**Computed effective hole mass and band gap across a set of crystals that contain yttrium**

The table below lists the effective hole mass and band gap of 13 crystals that contain yttrium, all calculated with r2SCAN in the unnamed plane-wave code. Structural relaxation had been carried out separately with PBE, prior to the calculations reported here.

| crystal | structure | hole mass (mₑ) | band gap (eV) |
|---|---|---|---|
| YScAl2O6 | P4/mmm | 0.72 | 2.152 |
| LuYAl2O6 | P4/mmm | 0.76 | 3.467 |
| YSc7N8 | C2/m | 0.35 | 0.384 |
| Y2ScAlN4 | Cm | 0.69 | 2.265 |
| YAlIn2N4 | I4/mmm | 0.55 | 0.530 |
| SrY4PbO8 | Amm2 | 1.90 | 3.401 |
| Y2AlGa2InN6 | P1 | 1.51 | 2.498 |
| LuYTa2O8 | P2 | 3.35 | 4.653 |
| YGa5N6 | P3m1 | 0.64 | 1.885 |
| YTaPb2O6 | Amm2 | 0.77 | 3.233 |
| YIn2BN4 | I4/mmm | 0.23 | 0.651 |
| Y2Ni2BiSb | R3m | 0.20 | 0.333 |
| YAlN2 | C2/m | 1.05 | 2.337 |

At the upper end of the range of band gap lies LuYTa2O8 with 4.653 eV, and at the lower end Y2Ni2BiSb with 0.333 eV. Moving to entries with a larger effective hole mass, one usually finds that the band gap is larger as well. Compared with LuYAl2O6, Y2AlGa2InN6 has a larger effective hole mass (1.51 mₑ vs. 0.76 mₑ) and still a smaller band gap (2.498 eV vs. 3.467 eV), contrary to the trend. It should be kept in mind that such calculations do not tell whether every one of these crystals can be made. Several exist only on paper.